## Single layers that contain oxygen: ionisation energy and effective hole mass

For 10 single layers that contain oxygen, ionisation energy and effective hole mass were calculated with PBEsol using VASP 6.6.1. The results are listed below.

| crystal | ionisation energy (eV) | hole mass (mₑ) |
|---|---|---|
| NiH2O2 | 2.159 | 1.09 |
| Zr2HfSnO8 | 7.996 | 2.18 |
| Rb2O | 1.532 | 3.07 |
| CaH2O2 | 4.828 | 1.25 |
| PbTiO3 | 4.841 | 1.89 |
| ZrHfO4 | 7.896 | 1.71 |
| Pb3SO6 | 5.987 | 1.21 |
| TiGeO3 | 5.703 | 1.16 |
| Na2O | 2.547 | 1.07 |
| ZrSnO4 | 8.015 | 1.81 |

At the top of the ionisation energy range is ZrSnO4 with 8.015 eV. At the bottom is Rb2O with 1.532 eV. The data show no consistent pattern between effective hole mass and ionisation energy.